Computed values of mean nearest-neighbour distances for crystals that contain nitrogen

Listed below are 10 crystals that contain nitrogen with their mean nearest-neighbour distances, as computed with rVV10 in Quantum ESPRESSO 7.5. Unlike the other columns, the mean atomic mass is obtained directly from the formula and not from the calculations.

```
crystal    structure  mean nearest-neighbour distance (Å)  mean atomic mass (u)
H3C4N            P-1                                 1.17                     8
AlB5N6         P-62m                                 1.50                    14
Al2B2PN3       P-6m2                                 1.87                    19
Al2B2AsN3       Pmm2                                 1.70                    24
GaN             Fmm2                                 1.87                    42
Nb3RuCN2        I4mm                                 2.17                    60
ZrBrN           Pmmn                                 2.37                    62
MoBrN          P-6m2                                 2.39                    63
TiWN            P3m1                                 2.11                    82
W2MoN3          P3m1                                 2.01                    84
```

The largest and smallest values of the mean nearest-neighbour distance are those of MoBrN (2.39 Å) and H3C4N (1.17 Å). In general, the mean atomic mass is higher where the mean nearest-neighbour distance is larger. ZrBrN departs from this tendency: its mean nearest-neighbour distance is larger than that of W2MoN3 (2.37 Å against 2.01 Å), yet its mean atomic mass is lower (62 u against 84 u).